### Calculated mean nearest-neighbour distance and minimum direct gap for crystals of space group I4/mmm

Here are 13 crystals of space group I4/mmm. For each one the table gives the mean nearest-neighbour distance and minimum direct gap. These are calculated values, from PBE runs in VASP 6.6.1.

| crystal | mean nearest-neighbour distance (Å) | minimum direct gap (eV) |
|---|---|---|
| SrMg2Sn2S5 | 2.641 | 0.3 |
| Sc3InN4 | 2.253 | 0.7 |
| ZnPb2S3 | 2.499 | 1.0 |
| K4I2O | 2.924 | 1.3 |
| Nb2PbAs2O9 | 2.036 | 1.4 |
| Na4MgTe2Cl2 | 2.793 | 1.4 |
| NaAgO | 2.176 | 1.4 |
| BaS2 | 2.494 | 1.7 |
| Zr2Pb3O7 | 2.214 | 2.1 |
| BaC2 | 1.844 | 2.3 |
| Zr3Hf2O10 | 2.205 | 3.5 |
| C | 1.524 | 4.7 |
| SiO2 | 1.616 | 5.4 |

The mean nearest-neighbour distance ranges from 1.524 Å for C to 2.924 Å for K4I2O. Compare the mean nearest-neighbour distance with the minimum direct gap. In most cases the crystal whose mean nearest-neighbour distance is larger has the smaller minimum direct gap.

Na4MgTe2Cl2 is an exception. Its mean nearest-neighbour distance is larger than that of Sc3InN4 (2.793 Å against 2.253 Å). Yet its minimum direct gap is larger: 1.4 eV against 0.7 eV. Zr2Pb3O7 and Nb2PbAs2O9 also break the pattern. Zr2Pb3O7 has the larger mean nearest-neighbour distance, at 2.214 Å against 2.036 Å. Yet its minimum direct gap is larger: 2.1 eV against 1.4 eV.